All entries are calculated values: the density and band gap of 18 crystals of space group Cm, computed with LDA using CP2K.

| crystal | density (g/cm³) | band gap (eV) |
|---|---|---|
| Mg4TeSe3 | 3.47 | 1.78 |
| ZnSnO2 | 5.79 | 1.38 |
| Al6GaInAs2P6 | 3.36 | 1.31 |
| ScGaIn2N4 | 6.00 | 1.07 |
| Al7As2P3N2 | 3.20 | 0.86 |
| Mn2BiSbSe4I2 | 6.55 | 0.41 |
| Si5Ge2Sn | 3.90 | 0.35 |
| Ge5Te2Se2S | 5.89 | 0.29 |
| Si10GeC | 2.84 | 0.25 |
| Si2Ge9Sn | 5.16 | 0.15 |
| CdHg4Te4S | 7.61 | 0.00 |
| GeAs2Te2S2 | 5.18 | 0.00 |
| B2PN | 2.94 | 0.00 |
| Ga2In4As5P | 5.50 | 0.00 |
| AlGa3P2N2 | 4.54 | 0.00 |
| Ga3In3Sb5As | 5.76 | 0.00 |
| SnC7 | 4.22 | 0.00 |
| In3SbAs2 | 5.76 | 0.00 |

No crystal in the table exceeds the density of CdHg4Te4S (7.61 g/cm³), and none falls below that of Si10GeC (2.84 g/cm³). The band gap shows no systematic dependence on the density for these crystals.

Band gaps calculated with LDA are usually smaller than measured ones. Calculations such as these cannot establish that every crystal listed can be made. Some of them exist only on paper.